Calculated change in volume per atom and distance to the site's neighbours for point defects in crystals that contain oxygen

This memo covers 9 point defects in crystals that contain oxygen. For each, change in volume per atom and distance to the site's neighbours were calculated with SevenNet-l3i5, using SevenNet.

```
crystal    crystal structure                      defect  change in volume (%)  mean distance to neighbours (Å)
HfSiSn2O8               Cmmm   P-doped, cell of 24 atoms                  4.43                           2.2789
Sb2AsPO10                 C2  Bi-doped, cell of 28 atoms                  2.68                           2.1296
CuBiSeO               P4/nmm  Pt-doped, cell of 32 atoms                  2.29                           2.8328
Sr2HfRuO6               I4/m                     8.33% N                  0.36                           1.9953
SrCaRu2O6               Amm2   H-doped, cell of 30 atoms                  0.23                           1.9765
BaSrTi2O6               P4mm   N-doped, cell of 30 atoms                  0.11                           1.9398
SrTiO3                I4/mcm  Ge-doped, cell of 40 atoms                 -0.85                           1.9295
Ba2AgIO6               Fm-3m  Br-doped, cell of 40 atoms                 -1.79                           1.8906
LaFeBi2O6                 R3  Ge-doped, cell of 30 atoms                 -3.99                           1.9986
```

Pt-doped CuBiSeO has the largest distance to the site's neighbours in the table, at 2.8328 Å. Br-doped Ba2AgIO6 has the smallest, at 1.8906 Å. The trend is positive. Crystals whose distance to the site's neighbours is larger usually show a larger change in volume per atom. Ge-doped LaFeBi2O6 and N-doped BaSrTi2O6 go against this. Ge-doped LaFeBi2O6 has the larger distance to the site's neighbours (1.9986 Å against 1.9398 Å), yet its change in volume per atom is smaller: -3.99 % against 0.11 %. The distance to the site's neighbours of Sr2HfRuO6 with 8.33% N is 1.9953 Å, close to the 1.9986 Å of Ge-doped LaFeBi2O6. The change in volume per atom is not close: 0.36 % for Sr2HfRuO6 with 8.33% N, -3.99 % for Ge-doped LaFeBi2O6. For crystals that contain strontium (4 of them), the average distance to the site's neighbours is 1.9603 Å. For the others it is 2.2261 Å.